Crystals of space group C2/m compared by net spin moments per atom

The table below gives the calculated net spin moments per atom of 20 crystals of space group C2/m, obtained with PBE in SIESTA. Before the calculations, the structures were relaxed using PBEsol. The mean atomic mass follows from the formula alone and needs no calculation.

| crystal | mean atomic mass (u) | net moment per atom (μB) |
|---|---|---|
| LiFeS2O8 | 21 | 0.417 |
| LiVS2 | 31 | 0.000 |
| Ti3CrN4 | 31 | 0.140 |
| Nb3CrN4 | 48 | 0.308 |
| AlCo2Ni | 51 | 0.703 |
| Fe2Ni5 | 58 | 1.197 |
| FeCo2Ni2 | 58 | 1.437 |
| CsCrCl3 | 58 | 0.800 |
| NaScMn4As4 | 59 | 0.749 |
| Ni3Cu4 | 61 | 0.044 |
| Ta3V2CrC6 | 64 | 0.121 |
| Ni6Pt | 78 | 0.604 |
| Al3CoIr2 | 87 | 0.019 |
| Co5NiIr2 | 92 | 1.148 |
| NbMnSi2Pb2 | 103 | 0.556 |
| Co3NiIr2 | 103 | 0.962 |
| Co2PdPt | 105 | 1.069 |
| HfMnSi2Pb2 | 117 | 0.578 |
| TaMnSi2Pb2 | 118 | 0.559 |
| Ni2Pt3Ru | 134 | 0.381 |

Knowing the mean atomic mass of a crystal here says little about its net spin moment per atom. Of the crystals listed, 3 contain iron. Their mean net spin moment per atom is 1.017 μB, compared with 0.514 μB for the rest.